I calculated density and volume per atom for 14 crystals of three elements with rev-vdW-DF2, using VASP. The results are collected in the table below. The mean atomic mass is given by the formula and was not part of the calculations.

| crystal | density (g/cm³) | mean atomic mass (u) | volume per atom (Å³) |
|---|---|---|---|
| W2Se3S (P3m1) | 8.8 | 106 | 19.91 |
| Pb2OF2 (C2/m) | 7.6 | 94 | 20.40 |
| Ga5Sb4P (P4/mmm) | 6.5 | 87 | 22.06 |
| W4SeS7 (Cm) | 7.8 | 87 | 18.32 |
| Ge2Sn3C (P3m1) | 6.1 | 86 | 23.46 |
| Ge4Se3S (R3m) | 5.1 | 70 | 22.63 |
| Mo2SeS3 (Imm2) | 5.5 | 61 | 18.52 |
| ReMo3S8 (P-6m2) | 5.7 | 61 | 17.73 |
| ReWO6 (Amm2) | 7.7 | 58 | 12.57 |
| ZnCd2F6 (Immm) | 6.0 | 45 | 12.48 |
| SiGe4C3 (P3m1) | 4.9 | 44 | 14.87 |
| Si2SnC3 (P3m1) | 4.6 | 35 | 12.68 |
| ScFeO3 (P4mm) | 4.1 | 30 | 11.97 |
| AlPO4 (I-42m) | 2.8 | 20 | 12.07 |

Sorting by volume per atom shows a tendency: the crystals with a larger volume per atom mostly have a higher mean atomic mass. This does not hold for Ge2Sn3C and W2Se3S. Although Ge2Sn3C has the larger volume per atom (23.46 Å³ against 19.91 Å³), its mean atomic mass of 86 u is lower than that of W2Se3S, 106 u.

Another exception concerns Ge4Se3S and W4SeS7: Ge4Se3S has the larger volume per atom (22.63 Å³ against 18.32 Å³), yet its mean atomic mass is lower than that of W4SeS7 (70 u against 87 u). The 3 crystals that contain germanium have a mean volume per atom of 20.32 Å³. The others have a mean of 16.25 Å³. I find the largest volume per atom for Ge2Sn3C (23.46 Å³) and the smallest for ScFeO3 (11.97 Å³).